Formation energy and density of crystals that contain tungsten

Here we collect 7 crystals that contain tungsten. For each, the formation energy and density were calculated with rev-vdW-DF2, using CP2K.

```
crystal        structure  formation energy (eV/atom)  density (g/cm³)
NbWSe2S2            P3m1                      −0.887            6.846
Zn3WN4            Pmn2_1                      −0.430            7.266
Ti2W2SeS7             Cm                      −1.117            5.638
NbW2MoS8            Pmm2                      −1.117            6.204
Ta2Nb2WMoC3N3         Cm                      −0.814           11.886
TiWMo2Se8             Pm                      −0.633            6.770
Ta2WMo3C3N3         P31m                      −0.558           12.255
```

Crystals with a higher density mostly have a higher formation energy as well, although this is a tendency rather than a strict rule. Compare NbWSe2S2 with TiWMo2Se8. Although the density of NbWSe2S2 (6.846 g/cm³) is higher than that of TiWMo2Se8 (6.770 g/cm³), the formation energy of NbWSe2S2 (−0.887 eV/atom) is lower than that of TiWMo2Se8 (−0.633 eV/atom). For the 3 crystals that contain sulfur, the mean formation energy comes to −1.040 eV/atom. The remaining crystals average −0.609 eV/atom.